This table collects the band gaps of 10 crystals that contain strontium. The values come from PW91 calculations carried out in GPAW. The structures used here are those obtained by relaxation with PBE. Mean atomic masses are taken from the formulas, not from the calculations.

| crystal | mean atomic mass (u) | band gap (eV) |
|---|---|---|
| SrTiO3 (P4mm) | 36.7 | 1.8 |
| Sr3CdF8 (Pm-3m) | 43.9 | 4.7 |
| Sr2ZrHfO6 (C2/m) | 54.1 | 3.8 |
| Sr2TaSnO6 (P4/mmm) | 57.1 | 0.0 |
| SrZrSnPbO6 (Pm) | 60.1 | 2.4 |
| SrAgAsS3 (Cc) | 61.1 | 2.0 |
| SrHfCO (R3m) | 73.5 | 1.0 |
| SrPbBi4O8 (Amm2) | 89.9 | 1.0 |
| Sr4Hf4Pb4BiAs (P1) | 155.5 | 0.0 |
| Sr2Hf2Pb2Bi (Cc) | 165.1 | 0.0 |

Crystals that contain bismuth, 3 in number, show a mean band gap of 0.3 eV, while the others show 2.2 eV. Crystals with a larger band gap tend to have a lower mean atomic mass. Compare SrHfCO and Sr2TaSnO6. The band gap is larger for SrHfCO (1.0 eV) than for Sr2TaSnO6 (0.0 eV), while the mean atomic mass is higher for SrHfCO (73.5 u) than for Sr2TaSnO6 (57.1 u).

It should be kept in mind that such calculations do not establish whether these crystals can all be made. Some exist only on paper.